Listed are 10 point defects in crystals that contain phosphorus together with their defect formation energy and maximum shift of a host atom. The values were calculated in the unnamed code with PBE.

```
crystal      crystal structure                                                                 defect  defect formation energy (eV)  max. shift of a host atom (Å)
Ga4Sb2AsP                   Pm                                       P interstitial, cell of 33 atoms                           1.8                            1.5
Ca2Be4As3P                  Cm                       P-on-As antisite (site 3 of 3), cell of 50 atoms                          -0.3                            0.1
ZnSnP2                   P-4m2                                    Zn-on-Sn antisite, cell of 32 atoms                           1.0                            0.1
GaP                zinc blende                                           Ga vacancy, cell of 31 atoms                           4.4                            0.1
AgP2                    P2_1/c                                      Ag interstitial, cell of 25 atoms                           2.3                            0.8
GaInAsP                   C222  In vacancy, −2.4% biaxial strain in the (110) plane, cell of 31 atoms                           3.0                            0.4
Al5As3P2                   R3m                             Al vacancy (site 3 of 5), cell of 69 atoms                           4.9                            0.2
Ba3P4                     Fdd2                             Ba vacancy (site 2 of 2), cell of 27 atoms                           1.5                            0.2
Al2Ga2AsPN2                 P2                                       O interstitial, cell of 33 atoms                          -1.1                            0.8
AlInP2                   P-4m2                                     P-on-Al antisite, cell of 32 atoms                           3.0                            0.0
```

Comparing the maximum shift of a host atom with the defect formation energy across the table reveals no evident trend. The defect formation energy ranges from -1.1 eV for the O interstitial in Al2Ga2AsPN2 to 4.9 eV for the Al vacancy in Al5As3P2.

The energies listed apply to neutral defects, where atoms are exchanged with the pure elements.